Computed values of maximum zone-centre phonon frequency without LO shift, volume per atom and band gap for crystals that contain cadmium

Listed here are 7 crystals that contain cadmium together with their maximum zone-centre phonon frequency without LO shift, volume per atom and band gap, each value having been calculated at the r2SCAN level in the unnamed plane-wave code.

| crystal | max. phonon at Γ, no LO shift (cm⁻¹) | volume per atom (Å³) | band gap (eV) |
|---|---|---|---|
| Cd4SeS3 (Pmm2) | 287.6 | 26.2 | 1.33 |
| ZnCd2Se3 (Cc) | 207.2 | 26.6 | 1.23 |
| Cd2SnO4 (Imma) | 615.0 | 14.0 | 0.85 |
| Cd2SbCl (R3m) | 177.2 | 33.3 | 0.00 |
| Cd4Bi2O (I4/mmm) | 274.7 | 23.8 | 0.00 |
| CdGeSe2 (P4/mmm) | 153.9 | 22.6 | 0.00 |
| CdAu (NiAs type) | 166.8 | 22.2 | 0.00 |

Among the crystals in the table, Cd2SnO4 has the highest maximum zone-centre phonon frequency without LO shift, at 615.0 cm⁻¹, while CdGeSe2 has the lowest, at 153.9 cm⁻¹. A larger band gap is usually accompanied by a higher maximum zone-centre phonon frequency without LO shift in this table. Not every pair follows the trend. Cd4SeS3, whose band gap is larger than that of Cd2SnO4 (1.33 eV versus 0.85 eV), has a maximum zone-centre phonon frequency without LO shift of 287.6 cm⁻¹, which is lower than the 615.0 cm⁻¹ found for Cd2SnO4.